Here we look at 16 point defects in crystals that contain sulfur. The table shows their maximum shift of a host atom, maximum atomic spin moment and outward shift of the neighbours. We calculated these values with PBEsol, using the unnamed code.

```
crystal     crystal structure                                                                defect  max. shift of a host atom (Å)  max. spin moment of an atom (μB)  mean outward shift of neighbours (Å)
TaCr3Ag2S8               R-3m            Ag-on-S antisite (next to 1 Ag and 3 Cr), cell of 28 atoms                            0.7                               2.8                                  0.26
Ce2ZrS6                 P-3m1                                          Zr vacancy, cell of 35 atoms                            0.7                               0.3                                  0.19
AlGaAg2S4                 I-4                                    Ag-on-S antisite, cell of 32 atoms                            0.7                               0.1                                  0.24
CsLaS2                   R-3m  La vacancy, +2% biaxial strain in the (0001) plane, cell of 27 atoms                            0.4                               0.3                                  0.40
CaFeSO                 P6_3mc                                          Fe vacancy, cell of 31 atoms                            0.4                               3.0                                  0.39
Mg2SeS                  P-4m2                                          Mg vacancy, cell of 31 atoms                            0.3                               0.3                                 -0.07
TiTeS                       –                                   Te vacancy, sheet, cell of 35 atoms                            0.3                               0.2                                  0.30
In2CS                    P3m1                      S-on-In antisite (4-fold site), cell of 36 atoms                            0.2                               0.1                                  0.13
AlGaS3                    R3c                                    S-on-Al antisite, cell of 40 atoms                            0.2                               0.2                                  0.07
FeCu2Se2S                P3m1                            Cu vacancy (next to 3 S), cell of 35 atoms                            0.2                               2.5                                 -0.05
NbCu3S4                 P-43m                                          Nb vacancy, cell of 31 atoms                            0.2                               0.1                                 -0.15
Cr2CuS4                spinel                                          Cu vacancy, cell of 27 atoms                            0.1                               2.4                                 -0.08
MnCdSeS                   R3m                                   Cd-on-Mn antisite, cell of 32 atoms                            0.1                               4.1                                  0.09
GaMo4S8                 F-43m                             S vacancy (3-fold site), cell of 25 atoms                            0.1                               0.0                                 -0.07
MgS                    P6_3mc                            Mg vacancy (site 2 of 4), cell of 47 atoms                            0.1                               0.3                                  0.06
NdS                 rock salt                                          Nd vacancy, cell of 31 atoms                            0.0                               3.3                                  0.01
```

The maximum atomic spin moment is largest for the Cd-on-Mn antisite in MnCdSeS. Its value is 4.1 μB. The maximum atomic spin moment is smallest for the S vacancy in GaMo4S8. Its value is 0.0 μB. Sorting the crystals by maximum atomic spin moment does not sort them by outward shift of the neighbours. No clear link between the two appears here. Let us compare averages. The 3 crystals that contain gallium have a mean maximum atomic spin moment of 0.1 μB. The rest have a mean maximum atomic spin moment of 1.5 μB.